**Minimum direct gaps for a set of crystals with the cubic perovskite structure**

Listed here are 7 crystals with the cubic perovskite structure together with their minimum direct gaps. The calculations used HSE03 as implemented in VASP 6.6.1. The crystal structures were relaxed beforehand with r2SCAN. The column of mean atomic mass is taken from the formulas alone.

\begin{tabular}{lrr}
\hline
crystal & mean atomic mass (u) & minimum direct gap (eV) \\
\hline
CsCaF3 & 46.00 & 8.9 \\
CsCdF3 & 60.46 & 6.4 \\
CsMgF3 & 42.84 & 8.8 \\
NaSbO3 & 38.55 & 2.2 \\
KSnI3 & 107.70 & 0.6 \\
CsZnF3 & 51.06 & 6.4 \\
CaTiO3 & 27.19 & 3.6 \\
\hline
\end{tabular}

Sorting the table by mean atomic mass leaves the minimum direct gap without any clear pattern. Of all entries, CsCaF3 has the largest minimum direct gap (8.9 eV) and KSnI3 the smallest (0.6 eV).